# Computed maximum shift of a host atom, outward shift of the neighbours and maximum atomic spin moment of selected point defects in crystals that contain tin

The table below gives the maximum shift of a host atom, outward shift of the neighbours and maximum atomic spin moment of 10 point defects in crystals that contain tin, calculated with r2SCAN in VASP.

| crystal | crystal structure | defect | max. shift of a host atom (Å) | mean outward shift of neighbours (Å) | max. spin moment of an atom (μB) |
|---|---|---|---|---|---|
| Si3Sn | Pmn2_1 | Sn vacancy, cell of 31 atoms | 0.650 | -0.3 | 0.2 |
| Cd2SnO4 | spinel | Sn vacancy, cell of 27 atoms | 0.330 | 0.3 | 0.7 |
| Si3SnO8 | Immm | Si vacancy (site 1 of 2), cell of 35 atoms | 0.318 | 0.2 | 0.5 |
| ZnSnN2 | R3m | Zn vacancy, cell of 27 atoms | 0.225 | 0.2 | 0.4 |
| SnC | P6_3mc | Sn vacancy (site 1 of 2), cell of 31 atoms | 0.224 | 0.2 | 0.4 |
| MnAuSn | half-Heusler | Au vacancy, cell of 23 atoms | 0.169 | -0.2 | 4.3 |
| Zn2Sn3O8 | P6_3mc | Zn vacancy (4-fold site), cell of 25 atoms | 0.165 | 0.1 | 0.5 |
| Zr3Sn3N8 | R-3m | Zr vacancy (6-fold site), cell of 27 atoms | 0.132 | 0.1 | 0.4 |
| GeSn3O8 | Pmmm | Sn vacancy (site 1 of 3), cell of 23 atoms | 0.115 | 0.1 | 0.6 |
| SnSiO4 | P-42_1m | Sn vacancy, cell of 23 atoms | 0.110 | 0.1 | 0.5 |

Among these crystals, the Au vacancy in MnAuSn has the largest maximum atomic spin moment (4.3 μB) and the Sn vacancy in Si3Sn the smallest (0.2 μB). No clear trend links the maximum atomic spin moment to the maximum shift of a host atom in the data shown.